### Data on point defects in crystals that contain antimony: outward shift of the neighbours and maximum shift of a host atom

For 18 point defects in crystals that contain antimony, the outward shift of the neighbours and maximum shift of a host atom were calculated with rev-vdW-DF2 using VASP 6.6.1, and the results are given below.

```
crystal,crystal structure,defect,mean outward shift of neighbours (Å),max. shift of a host atom (Å)
GaBSbN,R3m,"Sb-on-B antisite, cell of 28 atoms",2.10,2.095
Ni2SbPS6,P31m,"Sb-on-Ni antisite, cell of 30 atoms",0.35,0.382
ScGe2SbTe5,P3m1,"Sb-on-Ge antisite (site 2 of 2), cell of 36 atoms",0.08,0.154
AlBiSb2Te5,P3m1,"Te-on-Bi antisite, cell of 36 atoms",0.06,0.251
GeSb2S4,R3m,"Sb-on-Ge antisite, cell of 28 atoms",0.04,0.074
SnBiSbSe4,R3m,"Sb vacancy, cell of 27 atoms",0.04,0.162
Sb6Te7Se2,C2/m,"Sb vacancy (site 2 of 2), cell of 29 atoms",0.01,0.240
GeBiSbSe4,R3m,"Sb vacancy, cell of 27 atoms",0.01,0.152
GaGe2SbTe5,P3m1,"Ga-on-Ge antisite (site 1 of 2), cell of 36 atoms",-0.02,0.041
Ge2Sb2Te5,P-3m1,"Ge vacancy, cell of 35 atoms",-0.03,0.308
PtGeSb2Te5,P3m1,"Ge vacancy, cell of 35 atoms",-0.04,0.396
GeSb2Se4,–,"Ge-on-Sb antisite (site 2 of 2), sheet, cell of 28 atoms",-0.04,0.169
SnSb2Te4,R-3m,"Sn vacancy, cell of 27 atoms",-0.06,0.276
Bi2Sb2Te3S3,R3m,"S vacancy (site 1 of 3), cell of 29 atoms",-0.10,0.157
SnSb2Te2S2,R3m,"Sb-on-Te antisite (3-fold site), cell of 28 atoms",-0.14,0.158
Sb4Te2Se3S,Cm,"Se vacancy (site 3 of 3), cell of 29 atoms",-0.14,0.480
GeSb4Te7,P-3m1,"Te vacancy (site 1 of 4), cell of 35 atoms",-0.16,0.177
ZrWSb2Cl2,P-6m2,"W-on-Sb antisite, cell of 24 atoms",-0.17,0.169
```

Sorting the crystals by outward shift of the neighbours reveals no clear pattern in the maximum shift of a host atom. The Sb-on-B antisite in GaBSbN has the largest maximum shift of a host atom, 2.095 Å, while the Ga-on-Ge antisite in GaGe2SbTe5 has the smallest, 0.041 Å.